Crystals that contain lanthanum and their formation energy and band gap

Calculations with Quantum ESPRESSO 7.5 at the PBE level have now been completed for 12 crystals that contain lanthanum, and the table gives their formation energy and band gap.

```
crystal      structure  formation energy (eV/atom)  band gap (eV)
KLaHf2O6         Fm-3m                       -3.19            2.7
LaHfNO2           Pmma                       -2.69            1.4
LaGaO3          I4/mcm                       -2.63            3.2
LaTiSO2         P4/mmm                       -2.52            0.0
LaTiSO6           P312                       -2.16            0.0
La2YS3            Immm                       -2.11            0.0
La4P3S           Pm-3m                       -1.79            0.0
LaNiSi2           Cmcm                       -0.80            0.0
La2Ga4Pd3Ir       P4mm                       -0.79            0.0
La2CdGe           Amm2                       -0.54            0.0
La2ZnPd         P4/mmm                       -0.52            0.0
LaCu2Sn2        P4/nmm                       -0.47            0.0
```

Ranked by formation energy, LaCu2Sn2 stands at the top with -0.47 eV/atom and KLaHf2O6 at the bottom with -3.19 eV/atom. As a rule, a larger band gap goes along with a lower formation energy in this table.

The trend does not hold for LaGaO3 and KLaHf2O6. Although LaGaO3 has the larger band gap (3.2 eV against 2.7 eV), its formation energy is higher: -2.63 eV/atom against -3.19 eV/atom. For the rest of the table the mean formation energy is -1.00 eV/atom, whereas the 5 crystals that contain oxygen average -2.64 eV/atom.